Calculated values: minimum optical phonon frequency, mean nearest-neighbour distance and maximum zone-centre phonon frequency without LO shift of crystals of space group I4/mmm

This table gives calculated minimum optical phonon frequency, mean nearest-neighbour distance and maximum zone-centre phonon frequency without LO shift for 10 crystals of space group I4/mmm. The calculations used optB88-vdW and were run in SIESTA.

| crystal | min. optical phonon at Γ (cm⁻¹) | mean nearest-neighbour distance (Å) | max. phonon at Γ, no LO shift (cm⁻¹) |
|---|---|---|---|
| CsO2 | 144 | 1.89 | 1111 |
| NbSi2 | 237 | 2.72 | 314 |
| K2SrSb2O7 | 92 | 2.17 | 681 |
| YSc2InN4 | 94 | 2.33 | 536 |
| MoSi2 | 260 | 2.62 | 413 |
| VSi2 | 276 | 2.58 | 387 |
| MnAu2 | 107 | 2.77 | 184 |
| BaMo2As2 | 85 | 2.77 | 279 |
| TaAl3 | 152 | 2.74 | 346 |
| Co2NiSi6 | 130 | 2.33 | 389 |

As a rule, though with some exceptions, the maximum zone-centre phonon frequency without LO shift is lower for crystals whose mean nearest-neighbour distance is larger. Against this tendency, the maximum zone-centre phonon frequency without LO shift of MoSi2 is higher than that of VSi2, 413 cm⁻¹ as opposed to 387 cm⁻¹, even though MoSi2 has the larger mean nearest-neighbour distance of the two (2.62 Å as opposed to 2.58 Å).